Each row holds one of 19 crystals of space group I4/m, together with its maximum zone-centre phonon frequency without LO shift, formation energy and minimum optical phonon frequency. The values come from MACE-MPA-0 calculations run in MACE 0.3.16.

```
crystal      max. phonon at Γ, no LO shift (cm⁻¹)  formation energy (eV/atom)  min. optical phonon at Γ (cm⁻¹)
La2ScAlO6                                     697                     -3.5477                             -121
Sr2ZrTiO6                                     781                     -3.3334                              -50
Ca2TiTaO6                                     722                     -3.1671                             -127
Sr2ZrNbO6                                     662                     -3.1372                              -73
Ca2HfSnO6                                     784                     -2.9331                             -161
Ca2TaInO6                                     800                     -2.7963                             -163
Ca2TaRuO6                                     787                     -2.6041                             -128
HfTiPb2O6                                     763                     -2.5787                              -75
Sr2NbSbO6                                     690                     -2.5555                             -121
Sr2ZrNbS2O4                                   621                     -2.5501                             -116
Sr2NbRuO6                                     683                     -2.5154                              -45
ZrTiPb2O6                                     750                     -2.5023                              -94
Ca2NbBiO6                                     753                     -2.4837                             -190
Sc2ZnGeO6                                     857                     -2.3638                             -319
HfSnPb2O6                                     722                     -2.1380                              -79
Sr2RuSnO6                                     681                     -2.1018                              -71
Sr2RuGeO6                                     673                     -2.0976                               28
HfGe2SnO6                                     781                     -1.8820                             -244
Sr2RuPbO6                                     470                     -1.8814                             -110
```

The highest formation energy in the table belongs to Sr2RuPbO6, at -1.8814 eV/atom, and the lowest to La2ScAlO6, at -3.5477 eV/atom. As far as this table goes, maximum zone-centre phonon frequency without LO shift does not follow formation energy in any clear way.

Where the table gives a negative phonon frequency, read it as imaginary. This indicates that the structure, in the form used here, is not stable.